# Calculated density of states near the Fermi level, distance to the site's neighbours and substitution energy of point defects in crystals that contain oxygen

For this exercise, 6 point defects in crystals that contain oxygen were calculated with r2SCAN+D3(BJ)-ATM in the unnamed plane-wave code, and the table gives their density of states near the Fermi level, distance to the site's neighbours and substitution energy.

```json
[
  {"crystal": "RuO2", "crystal structure": "P4_2/mnm", "defect": "As-doped, cell of 24 atoms", "DOS within 0.4 eV of the Fermi level (states/eV per atom)": 0.54, "mean distance to neighbours (Å)": 1.88, "substitution energy (eV)": 0.0},
  {"crystal": "ZnCuO2", "crystal structure": "P3m1", "defect": "N-doped, cell of 36 atoms", "DOS within 0.4 eV of the Fermi level (states/eV per atom)": 0.72, "mean distance to neighbours (Å)": 1.90, "substitution energy (eV)": 4.0},
  {"crystal": "IrO2", "crystal structure": "P4_2/mnm", "defect": "N-doped, cell of 24 atoms", "DOS within 0.4 eV of the Fermi level (states/eV per atom)": 0.44, "mean distance to neighbours (Å)": 1.92, "substitution energy (eV)": 1.9},
  {"crystal": "NbO", "crystal structure": "Pm-3m", "defect": "C-doped, cell of 24 atoms", "DOS within 0.4 eV of the Fermi level (states/eV per atom)": 0.29, "mean distance to neighbours (Å)": 2.07, "substitution energy (eV)": 4.3},
  {"crystal": "Sr2Cu3O5", "crystal structure": "Cmmm", "defect": "S-doped, cell of 40 atoms", "DOS within 0.4 eV of the Fermi level (states/eV per atom)": 0.25, "mean distance to neighbours (Å)": 2.09, "substitution energy (eV)": 2.3},
  {"crystal": "BaRuO3", "crystal structure": "P6_3/mmc", "defect": "Se-doped, cell of 30 atoms", "DOS within 0.4 eV of the Fermi level (states/eV per atom)": 0.68, "mean distance to neighbours (Å)": 2.36, "substitution energy (eV)": 4.3}
]
```

On the whole, a higher substitution energy goes with a larger distance to the site's neighbours in this table. A case that runs against it is N-doped ZnCuO2, whose substitution energy of 4.0 eV exceeds the 1.9 eV of N-doped IrO2, while its distance to the site's neighbours of 1.90 Å is smaller than the value for N-doped IrO2, 1.92 Å.

Each defect is neutral, and its energy is taken relative to the pure elements with which atoms are exchanged.